### Crystals of two elements: degree of spin polarisation near the Fermi level, formation energy and maximum atomic spin moment

This entry holds the degree of spin polarisation near the Fermi level, formation energy and maximum atomic spin moment of 19 crystals of two elements, as calculated with PBEsol in GPAW 26.7.0. The mean atomic mass column comes from the formulas, not from the calculations.

```
crystal   structure  degree of spin polarisation (%)  mean atomic mass (u)  formation energy (eV/atom)  max. spin moment of an atom (μB)
CoSi2        P4/mmm                               22                    38                     −0.4327                             0.118
GaFe          P2_13                               38                    63                     −0.1192                             1.936
CoPt         P4/mmm                               62                   127                     −0.0657                             1.835
Fe3Co          Immm                                2                    57                     −0.0167                             2.572
Co3Ni    Cu3Au type                               71                    59                      0.0038                             1.692
Co5Pt          P2/m                               66                    82                      0.0129                             1.743
Fe5Ni3           C2                               25                    57                      0.0191                             2.529
Fe2Ni          Cmme                                2                    57                      0.0245                             2.350
Co2Sb        P4/nmm                               49                    80                      0.0311                             0.988
Ni3Cu          Cmmm                               64                    60                      0.0319                             0.518
Ni3Pd        P2_1/m                               79                    71                      0.0394                             0.746
FeCo         P4/nmm                               24                    57                      0.0528                             2.386
Mn3Sn        I4/mmm                               67                    71                      0.0680                             2.961
In2Fe3         R-3m                               47                    79                      0.0932                             2.008
TiAg3    Cu3Au type                               53                    93                      0.2006                             1.102
Co4N          P-43m                               33                    50                      0.2480                             0.952
CoAg3          Imm2                               70                    96                      0.3290                             1.663
CoAg      NiAs type                               73                    83                      0.4511                             1.806
CoAg           Cmmm                               74                    83                      0.4998                             1.758
```

On the whole, the mean atomic mass rises with the degree of spin polarisation near the Fermi level: where the degree of spin polarisation near the Fermi level is higher, the mean atomic mass is mostly higher too. Compare Ni3Pd and CoPt: degree of spin polarisation near the Fermi level 79 % and 62 %, mean atomic mass 71 u and 127 u. Here the crystal with the higher degree of spin polarisation near the Fermi level has the lower mean atomic mass, against the trend. Taking the 6 crystals that contain iron separately, their mean degree of spin polarisation near the Fermi level comes to 23 %, while the others average 60 %.